Point defects in crystals that contain silver: change in volume per atom and distance to the site's neighbours

The table below lists the change in volume per atom and distance to the site's neighbours of 12 point defects in crystals that contain silver, all calculated with PBEsol in GPAW.

| crystal | crystal structure | defect | change in volume (%) | mean distance to neighbours (Å) |
|---|---|---|---|---|
| LiAg3I4 | P-43m | Cd-doped, cell of 32 atoms | 1.96 | 3.003 |
| Al5Ag | C2/m | Sn-doped, cell of 36 atoms | 1.65 | 2.942 |
| Ag5Pb2O6 | P-31m | 25% In | -2.20 | 2.183 |
| LiGaAg2 | Heusler | Cd-doped, cell of 32 atoms | 0.89 | 2.761 |
| InAgO2 | R-3m | 14.3% Mg | -2.51 | 2.115 |
| Ag | fcc | 3.7% Ba | 4.98 | 3.011 |
| Cu2Ag | P-3m1 | In-doped, cell of 27 atoms | 1.15 | 2.727 |
| Ag2Te | P2_1/c | 12.5% Pb | 6.66 | 3.184 |
| Li2Ag3Au3 | P-6m2 | 25% Ga | 0.63 | 2.842 |
| GaAgTe2 | I-42d | Cd-doped, cell of 32 atoms | 0.68 | 2.768 |
| BaAg2S2 | C2/m | 12.5% As, −3% biaxial strain in the (10-10) plane | 0.79 | 2.569 |
| InAgSe2 | I-42d | Sn-doped, cell of 32 atoms | 0.75 | 2.686 |

Of all entries, Ag2Te with 12.5% Pb has the largest change in volume per atom at 6.66 %, and InAgO2 with 14.3% Mg has the smallest change in volume per atom at -2.51 %. There is a general tendency for the distance to the site's neighbours to be larger in crystals whose change in volume per atom is larger. Counterexample: In-doped Cu2Ag, change in volume per atom 1.15 %, distance to the site's neighbours 2.727 Å, against Li2Ag3Au3 with 25% Ga, change in volume per atom 0.63 %, distance to the site's neighbours 2.842 Å. The change in volume per atom is larger for In-doped Cu2Ag, the distance to the site's neighbours smaller. BaAg2S2 with 12.5% As and Cd-doped GaAgTe2 are another exception: BaAg2S2 with 12.5% As has the larger change in volume per atom (0.79 % against 0.68 %), yet its distance to the site's neighbours is smaller (2.569 Å against 2.768 Å).